Crystals that contain phosphorus: effective electron mass, effective hole mass and volume per atom

The effective electron mass, effective hole mass and volume per atom in this table come from r2SCAN+D4 calculations in the unnamed plane-wave code and cover 9 crystals that contain phosphorus.

```
crystal      structure  electron mass (mₑ)  hole mass (mₑ)  volume per atom (Å³)
In2AsP           I-42d                0.04            0.11                  26.8
In5As2P3           R3m                0.05            0.11                  26.6
Al2In3P5         I-4m2                0.25            0.28                  23.3
Al2AsP          P2_1/m                0.22            0.21                  22.2
Al5Ga3As4P4         Cm                0.24            0.25                  21.9
Al2AsP             R3m                0.32            0.31                  21.5
Ga2AsP          P2_1/m                0.22            0.20                  21.4
Al5As2P3           R3m                0.32            0.33                  21.3
Zn2GaPN4           I-4                0.30            1.01                  10.5
```

Crystals with a larger effective electron mass mostly have a larger effective hole mass as well, though not in every case. One exception is Al2AsP (R3m): its effective electron mass is larger than that of Zn2GaPN4 (0.32 mₑ against 0.30 mₑ), yet its effective hole mass is smaller (0.31 mₑ against 1.01 mₑ).